## Films with (10-10) faces that contain selenium: surface energy and mean nearest-neighbour distance

The table lists the surface energy and mean nearest-neighbour distance of 6 films with (10-10) faces that contain selenium, calculated with PET-MAD-S 1.6 in UPET.

| crystal | crystal structure | film | surface energy (J/m²) | mean nearest-neighbour distance (Å) |
|---|---|---|---|---|
| MgSe(10-10) | wurtzite | 18.3 Å | 0.50 | 2.542 |
| CdSe(10-10) | wurtzite | 14.9 Å | 0.33 | 2.613 |
| Cd3TeSe2(10-10) | P6_3mc | 7.6 Å | 0.27 | 2.633 |
| GaSe(10-10) | NiAs type | 16.3 Å | 0.27 | 2.684 |
| Cd3Hg3TeSe2S3(10-10) | P31m | 19.3 Å | 0.24 | 2.570 |
| Hg2SeS(10-10) | P6_3mc | 7.5 Å | 0.23 | 2.517 |

There is no obvious connection here between the surface energy and the mean nearest-neighbour distance. Among these crystals, the surface energy is highest for MgSe(10-10) and lowest for Hg2SeS(10-10), at 0.50 J/m² and 0.23 J/m² respectively.